## Crystals of space group F-43m that contain sulfur compared by Young's modulus and lattice parameter a

The following values of the Young's modulus and lattice parameter a refer to 8 crystals of space group F-43m that contain sulfur and were obtained from PBE calculations performed with VASP 6.6.1.

```
crystal	Young's modulus (GPa)	a (Å)
ZnIn4HgS8	63.07	10.90
MgZnIn4S8	68.18	10.82
BaPbSO6	71.14	8.29
LiTi4CuS8	76.72	10.08
Al5AuS8	89.97	10.16
LiAl5S8	97.31	10.06
GaCo4AuS8	129.92	9.69
BaSnSO6	208.28	7.70
```

The Young's modulus and the lattice parameter a tend to move in opposite directions: where the Young's modulus is higher, the lattice parameter a is mostly smaller. The tendency does not hold for Al5AuS8 and BaPbSO6. With a Young's modulus of 89.97 GPa, Al5AuS8 exceeds BaPbSO6 (71.14 GPa) in this respect, but its lattice parameter a of 10.16 Å is larger than that of BaPbSO6, which is 8.29 Å. At the upper end of the Young's modulus values stands BaSnSO6, with 208.28 GPa. At the lower end stands ZnIn4HgS8, with 63.07 GPa.